Point defects in crystals that contain arsenic and their calculated density of states near the Fermi level and defect formation energy

For 13 point defects in crystals that contain arsenic, the table gives the density of states near the Fermi level and defect formation energy as obtained from PBEsol calculations carried out with VASP 6.6.1.

```
crystal     crystal structure                                                defect  DOS within 0.4 eV of the Fermi level (states/eV per atom)  defect formation energy (eV)
La2Al2GaAs               Imm2                   La-on-Ga antisite, cell of 30 atoms                                                       0.44                          3.26
GaB2As3                  P3m1                      F interstitial, cell of 37 atoms                                                       0.06                         -2.50
Li4GaAu2As                R3m                          Ga vacancy, cell of 31 atoms                                                       0.23                          1.55
BaTi2As2O              P4/mmm                   As-on-Ti antisite, cell of 24 atoms                                                       0.55                          4.14
Na2ZnFeAs2              P-4m2                   Fe-on-As antisite, cell of 24 atoms                                                       0.61                          2.87
GaInAsN                   R3m                          Ga vacancy, cell of 27 atoms                                                       0.17                          2.43
Ga3Sb2As                 P3m1                      H interstitial, cell of 25 atoms                                                       0.12                          1.16
SrFe2As2               I4/mmm                   As-on-Fe antisite, cell of 25 atoms                                                       0.80                          2.52
Cu3AsS4                 P-43m                      K interstitial, cell of 33 atoms                                                       0.39                          1.18
W2As3                    C2/m      As-on-W antisite (6-fold site), cell of 30 atoms                                                       0.40                          1.92
CaFe2As2               I4/mmm                          Ca vacancy, cell of 24 atoms                                                       0.68                          3.07
Ca2Al3As3                P4mm  Ca vacancy (next to 8 Al and 4 As), cell of 31 atoms                                                       0.30                          1.50
Ta5As4                   I4/m                          As vacancy, cell of 26 atoms                                                       0.40                          3.47
```

Of the crystals listed, the As-on-Ti antisite in BaTi2As2O has the highest defect formation energy, 4.14 eV, and the F interstitial in GaB2As3 the lowest, -2.50 eV. As a rule, though not always, a crystal with a higher density of states near the Fermi level also has a higher defect formation energy. The As-on-Fe antisite in SrFe2As2 and the As vacancy in Ta5As4 show that the rule can fail. The density of states near the Fermi level is higher for the As-on-Fe antisite in SrFe2As2 (0.80 states/eV per atom) than for the As vacancy in Ta5As4 (0.40 states/eV per atom), whereas the defect formation energy is lower for the As-on-Fe antisite in SrFe2As2 (2.52 eV) than for the As vacancy in Ta5As4 (3.47 eV).